For 7 crystals of space group F-43m that contain silicon, the maximum atomic spin moment, elastic constant C44 and Debye temperature were calculated in the unnamed code with PBEsol, and the table collects the results.

```
crystal    max. spin moment of an atom (μB)  C44 (GPa)  elastic Debye temperature (K)
MnFePdSi                              3.110         99                         423.44
CrCoRuSi                              1.821        134                         450.71
MnCoIrSi                              3.172        121                         403.08
MnCoRuSi                              2.819        137                         521.85
TiNi4SiO8                             1.514         65                         560.19
MnCoOsSi                              2.749        143                         443.96
FeCoRuSi                              2.806        125                         501.33
```

Crystals with a higher Debye temperature mostly had a smaller maximum atomic spin moment. MnCoRuSi and CrCoRuSi went against this. MnCoRuSi had the higher Debye temperature, 521.85 K against 450.71 K, but its maximum atomic spin moment, 2.819 μB, was larger than the 1.821 μB of CrCoRuSi. For the crystals that contain manganese, 4 in all, the mean maximum atomic spin moment came to 2.962 μB. The others averaged 2.047 μB.